# Films with (10-10) faces, calculated density of states near the Fermi level and surface energy

The table below gives the density of states near the Fermi level and surface energy of 14 films with (10-10) faces, which I calculated with PBE in VASP 6.6.1.

```
crystal         crystal structure    film  DOS within 0.2 eV of the Fermi level (states/eV per atom)  surface energy (J/m²)
ReB2(10-10)              P6_3/mmc  10.1 Å                                                       0.28                   3.18
NiPdSi(10-10)               P-62m  16.0 Å                                                       0.31                   1.69
HfN(10-10)              NiAs type  13.6 Å                                                       0.34                   2.10
MoN(10-10)               P6_3/mmc  12.4 Å                                                       0.53                   1.94
TiCrS2(10-10)               P-3m1   8.8 Å                                                       0.59                   0.64
NiPdBi2(10-10)              P-3m1  11.0 Å                                                       0.70                   0.65
NiS(10-10)              NiAs type  11.9 Å                                                       0.72                   0.44
TaNb2N3(10-10)              P-62m   4.5 Å                                                       0.73                   2.45
CoAuAs2(10-10)              P-3m1   6.7 Å                                                       0.75                   0.55
Re(10-10)                P6_3/mmc   9.6 Å                                                       0.91                   2.89
NiAu(10-10)                  R-3m   5.7 Å                                                       1.27                   1.08
CoPt(10-10)                  R-3m   5.5 Å                                                       1.29                   1.89
CoRh(10-10)                  R-3m   5.3 Å                                                       1.57                   2.19
Sc(10-10)                     hcp  11.5 Å                                                       1.99                   1.19
```

I find the largest value of surface energy for ReB2(10-10), 3.18 J/m², and the smallest for NiS(10-10), 0.44 J/m². For these crystals, density of states near the Fermi level and surface energy appear unrelated. NiS(10-10) and TaNb2N3(10-10) have nearly the same density of states near the Fermi level (0.72 states/eV per atom and 0.73 states/eV per atom) but clearly different surface energy (0.44 J/m² and 2.45 J/m²). Among the 4 entries that contain nickel, the surface energy averages 0.96 J/m². The remaining crystals average 1.90 J/m².